Listed below are the band gap and density of 9 crystals that contain indium. All values were calculated at the SCAN level, with VASP 6.6.1 used throughout.

| crystal | band gap (eV) | density (g/cm³) |
|---|---|---|
| GaIn5As6 (P-4m2) | 0.000 | 5.539 |
| InN (wurtzite) | 0.000 | 6.872 |
| Al2GaInSe6 (P-3m1) | 0.000 | 4.896 |
| InCu2Ag (P-3m1) | 0.000 | 9.157 |
| InAgS2 (R-3m) | 0.312 | 6.015 |
| In2Te3 (Imm2) | 0.467 | 5.544 |
| InAgO2 (R-3m) | 0.652 | 7.211 |
| AlGaInAs3 (Imm2) | 0.807 | 4.934 |
| CrIn6O12 (R-3) | 1.021 | 6.840 |

The band gap and the density appear to be unrelated within this set.